### Computed ionisation energy, electron affinity and minimum direct gap for films that contain scandium

The table reports ionisation energy, electron affinity and minimum direct gap for 9 films that contain scandium. These values were not measured but calculated, with PBE in CP2K. The crystal structures had previously been relaxed with LDA.

| crystal | crystal structure | film | ionisation energy (eV) | electron affinity (eV) | minimum direct gap (eV) |
|---|---|---|---|---|---|
| ScInN2(100) | C2/m | 6.8 Å | 4.025 | 2.6 | 2.0 |
| LuScO3(11-20) | P3m1 | 5.1 Å | 4.016 | 1.4 | 2.8 |
| RbScO2(11-20) | R-3m | 9.6 Å | 3.398 | 1.0 | 2.4 |
| ScIn3Te4(100) | I-42m | 8.3 Å | 5.006 | 4.4 | 0.8 |
| ScZnAlO4(11-20) | R3m | 8.0 Å | 5.757 | 2.5 | 3.3 |
| Sc2SeS2(100) | I-4m2 | 7.5 Å | 5.747 | 5.3 | 0.4 |
| Na2YScF8(11-20) | – | 8 Å, Sc at the surface | 8.134 | 1.6 | 6.6 |
| ScNbCo2Sb2(11-20) | R3m | 4.2 Å | 3.930 | 3.8 | 0.2 |
| ScGaN2(11-20) | R-3m | 9.3 Å | 3.996 | 2.8 | 1.3 |

An inverse relation between minimum direct gap and electron affinity is seen: the crystals with a larger minimum direct gap mostly show a smaller electron affinity. One deviation is seen for ScZnAlO4(11-20) compared with RbScO2(11-20): the minimum direct gap is larger for ScZnAlO4(11-20) (3.3 eV) than for RbScO2(11-20) (2.4 eV), whereas the electron affinity of ScZnAlO4(11-20) (2.5 eV) is larger than that of RbScO2(11-20) (1.0 eV).